Calculated maximum shift of a host atom and outward shift of the neighbours of oxygen vacancies

The maximum shift of a host atom and outward shift of the neighbours of 9 oxygen vacancies have been calculated with SevenNet-l3i5, using SevenNet 0.13.0. The results are collected in the following table.

```
crystal,crystal structure,defect,max. shift of a host atom (Å),mean outward shift of neighbours (Å)
Si3SnO8,C2,"O vacancy (site 2 of 4), cell of 23 atoms",0.73,-0.36
KYSO,Pmm2,"O vacancy, cell of 31 atoms",0.58,0.47
GaCuO2,P6_3/mmc,"O vacancy, cell of 31 atoms",0.35,-0.07
Li2TaNbO6,Amm2,"O vacancy (next to 2 Li and 1 Ta), cell of 29 atoms",0.44,0.37
TiSi3O8,Cmmm,"O vacancy (site 2 of 3), cell of 23 atoms",0.20,0.05
Li2Al3AgO6,C2/m,"O vacancy (site 3 of 3), cell of 35 atoms",0.21,-0.08
YNbO4,P2/c,"O vacancy (3-fold site), cell of 23 atoms",0.15,0.14
IrO2,P4_2/mnm,"O vacancy, cell of 23 atoms",0.07,-0.04
Ti3GeO8,C2/m,"O vacancy (site 1 of 3), cell of 47 atoms",0.36,0.10
```

The largest outward shift of the neighbours in the table is found for the O vacancy in KYSO (0.47 Å), the smallest for the O vacancy in Si3SnO8 (-0.36 Å). No clear relation between the outward shift of the neighbours and the maximum shift of a host atom is seen in this table.